# Calculated surface energy and mean nearest-neighbour distance for films with (110) faces that contain oxygen

Calculations with PET-MAD-S 1.6 in UPET 0.3.1 supplied the surface energy and mean nearest-neighbour distance shown for the 10 films with (110) faces that contain oxygen in this table.

```
crystal        crystal structure    film  surface energy (J/m²)  mean nearest-neighbour distance (Å)
TaBO4(110)              I4_1/amd  13.2 Å                    1.9                                 1.57
In2Si2O7(110)               C2/m  15.7 Å                    1.0                                 1.72
CaV2O6(110)                 C2/m   6.9 Å                    0.5                                 1.75
V2Cd2O7(110)                C2/m  16.6 Å                    0.5                                 1.80
TiO2(110)                 rutile   6.5 Å                    0.5                                 1.85
GeO2(110)                 rutile  15.6 Å                    1.2                                 1.85
HfO2(110)               I4_1/amd   7.0 Å                    2.0                                 1.98
SnPbO2(110)                 Imma   5.9 Å                    0.5                                 2.16
CaO(110)               rock salt   6.8 Å                    1.6                                 2.24
Ba4P2O(110)                 Cmce  16.2 Å                    0.6                                 2.82
```

Plotted against each other, the mean nearest-neighbour distance and the surface energy of these crystals scatter without a clear trend. The largest mean nearest-neighbour distance in the set belongs to Ba4P2O(110) (2.82 Å), and the smallest belongs to TaBO4(110) (1.57 Å).